# In-plane Young's modulus, ionisation energy and effective hole mass for a set of sheets that contain iodine

Below are the in-plane Young's modulus, ionisation energy and effective hole mass of 9 sheets that contain iodine. All values come from calculations with PBE in GPAW 26.7.0.

```
crystal  in-plane Young's modulus (N/m)  ionisation energy (eV)  hole mass (mₑ)
AuI                                5.57                    5.07           0.443
BiSbI6                             9.97                    6.35           2.716
SbI3                              10.85                    6.25           1.718
InI                               13.08                    4.88           0.288
PbI2                              13.33                    6.46           1.312
SnI2                              14.67                    6.00           1.017
AsI3                              16.86                    6.29           1.386
ZnCdI4                            20.32                    6.27           0.622
MnI2                              26.75                    5.47           0.547
```

There is a general trend in the table. When the ionisation energy is higher, the effective hole mass is in most cases larger as well. Not every pair follows the tendency. PbI2 has the higher ionisation energy (6.46 eV, compared with 6.25 eV for SbI3), yet its effective hole mass is smaller (1.312 mₑ, compared with 1.718 mₑ).